# Calculated transverse speed of sound and density for crystals that contain oxygen

Listed below are 7 crystals that contain oxygen with their transverse speed of sound and density. All values were calculated with PET-OMAD-S in UPET.

| crystal | structure | transverse speed of sound (km/s) | density (g/cm³) |
|---|---|---|---|
| NaTlO2 | R-3m | 2.2 | 7.96 |
| LaTaO4 | C2/c | 2.3 | 7.63 |
| LiTaO3 | R-3 | 2.2 | 7.05 |
| MgV2O6 | C2/m | 3.0 | 3.13 |
| LaVO4 | I4_1/amd | 2.6 | 4.54 |
| Mg2TiSnO6 | R3 | 4.0 | 4.79 |
| Na2Co4CuAgO8 | P-1 | 2.7 | 6.30 |

A tendency can be seen for the density to be lower where the transverse speed of sound is higher. This does not hold for LaTaO4 and LiTaO3. The transverse speed of sound of LaTaO4 is higher (2.3 km/s against 2.2 km/s), but its density is higher, at 7.63 g/cm³ against 7.05 g/cm³.